Crystals that contain bromine, effective electron mass, formation energy and Debye temperature

This entry collects effective electron mass, formation energy and Debye temperature of 13 crystals that contain bromine. We calculated everything with r2SCAN, using the unnamed code. Keep in mind that these calculations say nothing about whether every crystal here can actually be made. Some exist only on paper.

```
crystal,structure,electron mass (mₑ),formation energy (eV/atom),elastic Debye temperature (K)
Th2BrN2Cl,P2_1/m,0.710,-2.367,266.8
Th2BrN2Cl,P4mm,0.718,-2.369,264.2
LaSc2S4Br,P4/mmm,0.736,-2.156,253.8
ThBrN,P4/nmm,0.798,-2.303,218.9
RbSr2AsBr2,P-6m2,0.280,-1.855,192.4
Ba4I2BrClF4,I4mm,0.522,-3.411,192.0
Cu4BrCl3,P-43m,0.254,-0.519,184.6
K4IBr2Cl,I4/mmm,0.353,-1.972,182.3
Cu4Br3Cl,P-43m,0.210,-0.452,178.5
Cs2Rb3KBr6,Cmmm,0.338,-2.064,153.4
RbPb2AsBr2,P-6m2,0.178,-1.011,152.6
Ag4Br3Cl,P-43m,0.263,-0.534,69.7
Au2BrCl,I4_1md,0.378,-0.281,60.0
```

The Debye temperature runs from 60.0 K for Au2BrCl up to 266.8 K for Th2BrN2Cl (P2_1/m). On the whole, crystals with a higher Debye temperature have a lower formation energy, though not every pair follows this. LaSc2S4Br and Ba4I2BrClF4 don't fit this. The Debye temperature of LaSc2S4Br is higher (253.8 K vs. 192.0 K), but its formation energy of -2.156 eV/atom is higher than the -3.411 eV/atom of Ba4I2BrClF4. Mean Debye temperature: 250.0 K for the 3 crystals that contain thorium, 161.9 K for all others.